The data set covers 13 crystals of space group Imm2 that contain silicon. For each of them the maximum zone-centre phonon frequency without LO shift, volume per atom and shear modulus were calculated in MACE with MACE-MPA-0, and the results are listed in the table.

```
crystal       max. phonon at Γ, no LO shift (cm⁻¹)  volume per atom (Å³)  shear modulus (GPa)
Si2Ge3Sn                                       297                23.845                30.58
VW3Si4Ge4                                      309                14.208               143.25
NiPtRuSi6                                      351                14.982                23.18
NiIrRuSi6                                      356                14.807                22.88
FeNiRuSi6                                      359                13.749                43.96
CoNiPtSi6                                      362                14.188                37.50
CoNiOsSi6                                      378                13.991                31.06
Si9Sn5                                         402                25.045                20.57
HfNb2VSi8                                      420                14.793                82.78
ZrSi4Ge4C                                      479                20.145                22.64
Si4Ge4PbC                                      489                20.971                27.30
Mg2Cd2SiGeO8                                   763                11.399                67.38
TiSi2GeO8                                      876                 9.092               152.49
```

A larger volume per atom mostly goes together with a lower shear modulus in this set, with some exceptions. An example that runs the other way is Si2Ge3Sn, whose volume per atom of 23.845 Å³ is larger than the 14.807 Å³ of NiIrRuSi6, while its shear modulus, 30.58 GPa, is higher than the 22.88 GPa found for NiIrRuSi6. In addition, the data set shows VW3Si4Ge4 with a larger volume per atom than FeNiRuSi6 (14.208 Å³ and 13.749 Å³, respectively), and VW3Si4Ge4 still ends up with a higher shear modulus, 143.25 GPa as opposed to 43.96 GPa. Of all entries, Si9Sn5 has the largest volume per atom, at 25.045 Å³, while TiSi2GeO8 has the smallest volume per atom, at 9.092 Å³.